I run PET-OMAD-S calculations in UPET for 17 crystals that contain silicon, and the table shows the resulting elastic constant C44 and volume per atom.

| crystal | structure | C44 (GPa) | volume per atom (Å³) |
|---|---|---|---|
| TiWMo2Si8 | I-4m2 | 159.8 | 13.412 |
| SiSnPb2P4 | I-4 | 10.6 | 24.448 |
| Hf2Si2PCl | P4mm | 87.4 | 16.518 |
| Si5Ge2Sn3 | R3m | 14.5 | 24.392 |
| Si3C | P-3m1 | 63.7 | 14.524 |
| Si2Ge | P-3m1 | 41.7 | 20.792 |
| Co3IrSi4 | R3 | 97.8 | 11.283 |
| VSi5C6 | P-4m2 | 127.7 | 10.533 |
| CoSi2 | fluorite | 102.4 | 12.498 |
| Si5Sn2 | R3m | 29.4 | 23.604 |
| Zr2Si4Ge3C3 | P3m1 | 25.1 | 17.409 |
| NbSi2 | P6_422 | 112.2 | 14.403 |
| Zr3Si3N8 | P31c | 28.3 | 13.460 |
| Cd2SiGeAs4 | I-4 | 37.3 | 24.373 |
| SnSiO4 | I-4 | 21.0 | 17.803 |
| SiSn2Pb | P3m1 | 13.6 | 32.104 |
| ZnSiSb2 | I-42d | 39.8 | 27.070 |

As a rule, though not a strict one, a crystal with a higher elastic constant C44 has a smaller volume per atom. Against this tendency, ZnSiSb2 has a higher elastic constant C44 than SnSiO4 (39.8 GPa against 21.0 GPa) and yet a larger volume per atom (27.070 Å³ against 17.803 Å³).